This table lists the lattice parameter b and maximum zone-centre phonon frequency without LO shift of 10 crystals of space group Pmn2_1 that contain sulfur. The values were calculated with r2SCAN in the unnamed plane-wave code.

```
crystal     b (Å)  max. phonon at Γ, no LO shift (cm⁻¹)
FeTeS      4.8432                                   350
In2TeS     5.1674                                   306
MnCu2SiS4  6.3793                                   513
ZnCu2SiS4  6.4090                                   516
CdCu2SiS4  6.4399                                   518
CdZnS2     6.9831                                   322
Li2CdSnS4  6.9851                                   396
ZnAg2SiS4  7.0453                                   527
ZnAu2SiS4  7.0871                                   515
Cd2SeS     7.3729                                   281
```

I could not find a clear trend between the lattice parameter b and the maximum zone-centre phonon frequency without LO shift in this table. The table spans values of the lattice parameter b from 4.8432 Å to 7.3729 Å. The top value is found for Cd2SeS. The bottom value is found for FeTeS. Some of these crystals exist only on paper. Calculations like ours cannot show whether all of them can be made.